## Lattice parameter c and effective electron mass of crystals of space group C2 that contain oxygen

The table below lists the lattice parameter c and effective electron mass of 8 crystals of space group C2 that contain oxygen, all calculated with LDA in the unnamed code. These results do not show whether each crystal can be made. Some of them exist only on paper so far.

```
crystal    c (Å)  electron mass (mₑ)
LaLuNb2O8  5.050                1.35
Li2TaNbO6  4.935                1.36
LaScNb2O8  5.009                1.35
LaNb2AlO8  4.898                0.99
ZrHf2GeO8  6.933                0.75
LaScTa2O8  4.987                1.41
Li2SN2O5   5.882                1.58
LaYNb2O8   5.063                1.28
```

Looking down the lattice parameter c column, the largest value belongs to ZrHf2GeO8 (6.933 Å) and the smallest to LaNb2AlO8 (4.898 Å). Knowing the effective electron mass of a crystal here tells you little about its lattice parameter c. On average, the lattice parameter c is 4.991 Å for the 5 crystals that contain niobium and 5.934 Å for the rest.